Crystals of space group Pmn2_1: formation energy, density and mean nearest-neighbour distance

The table below lists 11 crystals of space group Pmn2_1 with their formation energy, density and mean nearest-neighbour distance. All values were calculated with SevenNet-0 in SevenNet.

```
crystal     formation energy (eV/atom)  density (g/cm³)  mean nearest-neighbour distance (Å)
CoCuSiGe                       -0.1597             6.99                                 2.35
CoRuSiGe                       -0.4180             8.03                                 2.38
HfNiGe2                        -0.4360             9.74                                 2.49
NiRuSiGe                       -0.4673             7.83                                 2.40
PdPtGe2                        -0.4889            11.10                                 2.53
PdRuSiGe                       -0.5225             8.51                                 2.44
PtRuSiGe                       -0.5715            10.85                                 2.44
AlCuSe2                        -0.5784             4.61                                 2.37
Ti2Ni2SiGe                     -0.7992             6.38                                 2.42
MgCuO2                         -1.5169             4.14                                 1.98
SnSiO4                         -2.0290             5.71                                 1.88
```

Among these crystals, PdPtGe2 has the highest density (11.10 g/cm³) and MgCuO2 the lowest (4.14 g/cm³). Crystals with a larger mean nearest-neighbour distance tend to have a higher density as well, though not in every case. Compare Ti2Ni2SiGe with CoRuSiGe: Ti2Ni2SiGe has a larger mean nearest-neighbour distance (2.42 Å versus 2.38 Å), and still its density of 6.38 g/cm³ is lower than the 8.03 g/cm³ of CoRuSiGe.